### Computed band gaps for crystals that contain oxygen

For 7 crystals that contain oxygen, the band gaps given below were obtained from PBE calculations carried out in GPAW 26.7.0. The mean atomic mass is not a result of the calculations but follows directly from the chemical formula.

| crystal | structure | band gap (eV) | mean atomic mass (u) |
|---|---|---|---|
| TiCo3O6 | R3 | 0.238 | 32 |
| KZn4AsO3 | P-6m2 | 0.000 | 47 |
| Mg3ZnO4 | Pmmm | 2.820 | 25 |
| SiCO4 | P-6m2 | 5.639 | 17 |
| TiNb3O8 | Cmmm | 0.000 | 38 |
| TaSi2SbO8 | I-4m2 | 1.025 | 41 |
| Ti3WO8 | C222 | 0.000 | 38 |

Mean atomic mass and band gap are negatively correlated in this set: crystals whose mean atomic mass is higher mostly have a smaller band gap. TaSi2SbO8 and TiNb3O8 run counter to this tendency. With 41 u, TaSi2SbO8 has a higher mean atomic mass than TiNb3O8 with 38 u, but a larger band gap: 1.025 eV compared with 0.000 eV. The mean band gap is 0.079 eV for the 3 crystals that contain titanium and 2.371 eV for all other crystals in the table.